**Films with (101) faces: mean nearest-neighbour distance, density of states near the Fermi level and surface energy**

The data set covers 18 films with (101) faces. For each of them the table gives the mean nearest-neighbour distance, density of states near the Fermi level and surface energy, calculated with PBE in Quantum ESPRESSO.

| crystal | crystal structure | film | mean nearest-neighbour distance (Å) | DOS within 0.2 eV of the Fermi level (states/eV per atom) | surface energy (J/m²) |
|---|---|---|---|---|---|
| YCo2B2(101) | I4/mmm | 10.0 Å | 2.13 | 0.49 | 2.5 |
| Ni2B(101) | I4/mcm | 8.1 Å | 2.05 | 0.64 | 2.3 |
| WSi2(101) | I4/mmm | 9.0 Å | 2.57 | 0.45 | 2.1 |
| NiRu(101) | P4/mmm | 6.4 Å | 2.54 | 1.55 | 2.0 |
| Ti2Ag(101) | I4/mmm | 11.4 Å | 2.78 | 1.11 | 1.8 |
| Hf2Ga(101) | I4/mcm | 10.4 Å | 2.77 | 0.95 | 1.8 |
| TiAl(101) | P4/mmm | 13.9 Å | 2.79 | 1.11 | 1.7 |
| MoGe2(101) | I4/mmm | 6.2 Å | 2.65 | 0.78 | 1.6 |
| CuRh2(101) | I4/mcm | 3.7 Å | 2.51 | 1.62 | 1.5 |
| CoNiSi4(101) | P4/mmm | 9.3 Å | 2.31 | 0.23 | 1.3 |
| BaRu2As2(101) | I4/mmm | 11.9 Å | 2.62 | 0.68 | 1.2 |
| SrCo2As2(101) | I4/mmm | 7.5 Å | 2.46 | 0.54 | 0.8 |
| HfNbO4(101) | P4/mmm | 5.8 Å | 2.11 | 0.72 | 0.8 |
| AgAu(101) | P4/mmm | 14.4 Å | 2.91 | 0.30 | 0.7 |
| Ca3Cu2Cl2O4(101) | I4/mmm | 7.6 Å | 2.21 | 0.42 | 0.7 |
| CuO(101) | P4_2/mmc | 10.3 Å | 1.90 | 0.62 | 0.6 |
| Sn(101) | I4_1/amd | 11.3 Å | 2.98 | 0.47 | 0.4 |
| SiGePb4(101) | P4/mmm | 8.3 Å | 3.00 | 0.59 | 0.3 |

The mean nearest-neighbour distance is largest for SiGePb4(101), at 3.00 Å, and smallest for CuO(101), at 1.90 Å. Across this table, the surface energy shows no clear dependence on the mean nearest-neighbour distance.